Here we collect the change in volume per atom and distance to the site's neighbours of 10 point defects in crystals that contain sulfur. Every value was calculated with PET-OMAD-S, using UPET 0.3.1.

```
crystal	crystal structure	defect	change in volume (%)	mean distance to neighbours (Å)
AgPTeS	Cc	25% As	-4.5	2.3684
Al2HgS4	spinel	25% Co	-3.7	2.2893
MgCdTeS	R3m	Cu-doped, cell of 28 atoms	-2.8	2.4179
SnPbSeS	R3m	14.3% Li	-2.2	2.8449
ReMoTe2S2	Imm2	25% N	-1.6	2.0000
PbS	rock salt	Sc-doped, cell of 54 atoms	-1.1	2.6429
TaAgS3	Cmcm	8.33% P	-0.2	2.4465
NbCu3S4	P-43m	12.5% P	-0.2	2.3234
Cd8TeSe3S4	Pm	Cl-doped, cell of 32 atoms	0.9	2.8136
CuBS2	I-42d	12.5% Si, +0.5% biaxial strain in the (001) plane	2.0	2.1476
```

In this table, the change in volume per atom and the distance to the site's neighbours show no clear relation to each other.